**Band gap and effective hole mass of crystals of space group I-4m2 that contain phosphorus**

For 7 crystals of space group I-4m2 that contain phosphorus, the band gap and effective hole mass were calculated with WC, using FLEUR. The results are gathered in the table below. The crystal structures were relaxed beforehand with PBEsol, a different method from the one used for these values.

| crystal | band gap (eV) | hole mass (mₑ) |
|---|---|---|
| Ga3SbP2 | 0.413 | 0.12 |
| AlGa2Sb2P | 0.422 | 0.11 |
| AlGa2As2P | 1.220 | 0.17 |
| Al2GaP3 | 1.458 | 0.30 |
| AlGa2AsP2 | 1.324 | 0.21 |
| AlGa2SbP2 | 0.454 | 0.16 |
| AlB2PN2 | 0.874 | 0.38 |

Of all the crystals listed, AlB2PN2 has the largest effective hole mass, at 0.38 mₑ. The smallest effective hole mass belongs to AlGa2Sb2P, at 0.11 mₑ. There is a tendency in the table for the band gap to be larger where the effective hole mass is larger. The tendency is not without exceptions. Compare AlB2PN2 with AlGa2AsP2: the effective hole mass of AlB2PN2, 0.38 mₑ, is larger than the 0.21 mₑ of AlGa2AsP2, and yet the band gap of AlB2PN2, 0.874 eV, is smaller than that of AlGa2AsP2, 1.324 eV. On average, the effective hole mass is 0.13 mₑ for the 3 crystals that contain antimony and 0.27 mₑ for the rest.

With WC, calculated band gaps tend to come out smaller than the measured values.